**A table of lattice parameter c and Fermi velocity for crystals of space group R-3m that contain iridium**

Using PBEsol in the unnamed plane-wave code, we obtained the lattice parameter c and Fermi velocity of 7 crystals of space group R-3m that contain iridium. The table shows them.

```
crystal	c (Å)	mean Fermi velocity (×10⁵ m/s)
IrRu	13.158	7.09
IrMo	13.558	6.36
RhIr	13.197	6.16
PtIr	13.316	4.92
CuIr	12.650	3.86
NiIr	12.357	3.46
PdIrO2	17.616	3.24
```

IrRu has the highest Fermi velocity, 7.09 ×10⁵ m/s. PdIrO2 has the lowest Fermi velocity, 3.24 ×10⁵ m/s. Here, knowing the Fermi velocity says little about the lattice parameter c.